## Properties of point defects in crystals that contain cadmium: defect formation energy, outward shift of the neighbours and maximum shift of a host atom

For 10 point defects in crystals that contain cadmium, the defect formation energy, outward shift of the neighbours and maximum shift of a host atom were calculated with PET-OMat-S, using UPET, and are collected in the table.

| crystal | crystal structure | defect | defect formation energy (eV) | mean outward shift of neighbours (Å) | max. shift of a host atom (Å) |
|---|---|---|---|---|---|
| Zn2Cd2TeSe2S | P3m1 | Cd-on-Te antisite, cell of 32 atoms | 2.83 | 0.092 | 0.12 |
| MgCdSe2 | R3m | Se-on-Mg antisite, cell of 28 atoms | 3.95 | 0.105 | 0.17 |
| CdSe | zinc blende | Cd-on-Se antisite, cell of 32 atoms | 1.90 | 0.237 | 0.24 |
| CdO | wurtzite | O vacancy, cell of 35 atoms | 0.50 | -0.215 | 0.28 |
| NaCdSb | Pnma | Cd vacancy, cell of 23 atoms | 1.03 | -0.006 | 0.33 |
| Al4Cd | R-3m | Al vacancy (next to 9 Al and 3 Cd), cell of 34 atoms | 0.46 | -0.082 | 0.37 |
| ZnCdSe2 | P-4m2 | Se vacancy, +3% biaxial strain in the (001) plane, cell of 31 atoms | 2.59 | -0.098 | 0.74 |
| Al2CdTe4 | I-4 | Al vacancy (site 2 of 2), cell of 34 atoms | 3.24 | -0.321 | 0.75 |
| CdHgS2 | Cm | S vacancy (site 1 of 6), cell of 35 atoms | 1.65 | -0.101 | 0.76 |
| Cd2SeS | P3m1 | S vacancy (site 1 of 2), cell of 31 atoms | 2.83 | -0.197 | 0.78 |

Of the listed crystals, the S vacancy in Cd2SeS has the largest maximum shift of a host atom, at 0.78 Å, and the Cd-on-Te antisite in Zn2Cd2TeSe2S the smallest, at 0.12 Å. Where the maximum shift of a host atom is larger, the outward shift of the neighbours is usually smaller. Not all crystals follow this pattern. For the Se vacancy in ZnCdSe2, the maximum shift of a host atom is 0.74 Å and thus larger than the 0.28 Å of the O vacancy in CdO, while the outward shift of the neighbours of the Se vacancy in ZnCdSe2 (-0.098 Å) is larger than that of the O vacancy in CdO (-0.215 Å).